VASP 6.6.1 calculations with PBEsol give the band gap, volume per atom and density of the 10 crystals of space group P4/mcc listed here.

| crystal | band gap (eV) | volume per atom (Å³) | density (g/cm³) |
|---|---|---|---|
| Sr2ZrHfO6 | 3.841 | 13.6 | 6.61 |
| La2ScAlO6 | 3.267 | 11.9 | 6.23 |
| Sr2TiSnO6 | 2.672 | 12.5 | 5.80 |
| Sr2HfTiO6 | 2.652 | 12.6 | 6.54 |
| Sr2GaSbO6 | 1.195 | 12.3 | 6.23 |
| Ti4NiP | 0.000 | 14.3 | 5.44 |
| TaCl4 | 0.000 | 30.8 | 3.48 |
| Nb4NiSn | 0.000 | 17.3 | 8.81 |
| Hf4CoP | 0.000 | 17.3 | 12.86 |
| SbTe4 | 0.000 | 31.1 | 6.75 |

Volume per atom and band gap tend to move in opposite directions across the table. One departure: Sr2ZrHfO6 exceeds Sr2GaSbO6 in volume per atom (13.6 Å³ against 12.3 Å³), while its band gap of 3.841 eV is larger than the 1.195 eV of Sr2GaSbO6. The mean band gap is 2.725 eV for the 5 crystals that contain oxygen and 0.000 eV for all others.